Minimum optical phonon frequency and effective hole mass of crystals of space group P-4m2

Calculated with r2SCAN+rVV10 in the unnamed code: minimum optical phonon frequency and effective hole mass for 6 crystals of space group P-4m2.

| crystal | min. optical phonon at Γ (cm⁻¹) | hole mass (mₑ) |
|---|---|---|
| Cs2Pb2I3Cl3 | -61 | 0.20 |
| CdCoSe2 | 61 | 0.38 |
| TiSiS4 | 41 | 1.08 |
| SiSnS4 | 42 | 1.05 |
| SiPbS4 | 30 | 1.13 |
| SiGeS4 | 44 | 0.98 |

Minimum optical phonon frequency is highest for CdCoSe2 (61 cm⁻¹) and lowest for Cs2Pb2I3Cl3 (-61 cm⁻¹). No clear relation between minimum optical phonon frequency and effective hole mass shows in this table. Replacing one element by the next of its group, going down, lowers minimum optical phonon frequency each time: SiGeS4 44 cm⁻¹, SiSnS4 42 cm⁻¹, SiPbS4 30 cm⁻¹.

Where the table lists a negative frequency, the mode is imaginary, and the structure is not stable in this form.